**Calculated work function, energy above the bulk, maximum atomic spin moment and layer spacing of sheets that contain oxygen**

The table below lists the work function, energy above the bulk, maximum atomic spin moment and layer spacing of 8 sheets that contain oxygen, calculated with PBE+D3(BJ) in VASP.

```
crystal,work function (eV),energy above the bulk (J/m²),max. spin moment of an atom (μB),layer spacing (Å)
VMn3O8,6.61,0.3,2.9,4.5980
VClO,5.18,0.3,1.9,7.8471
V2CO2,5.31,0.5,0.4,6.3161
FeCoO4,7.51,0.3,2.0,4.5838
Mn2FeO6,7.25,0.2,2.8,4.6913
Ca2FeClO3,4.75,0.5,3.4,13.7468
CrNiO4,7.30,0.3,1.9,4.5140
Mn3CrO8,7.17,0.3,2.8,4.5748
```

Work function ranges from 4.75 eV for Ca2FeClO3 up to 7.51 eV for FeCoO4. Layer spacing and work function tend to move in opposite directions here, with some exceptions. One exception: FeCoO4 has the larger layer spacing (4.5838 Å against 4.5140 Å for CrNiO4), yet its work function (7.51 eV) is larger than that of CrNiO4 (7.30 eV). Of the crystals in the table, 3 contain vanadium. Their mean work function is 5.70 eV, compared with 6.80 eV for the remainder.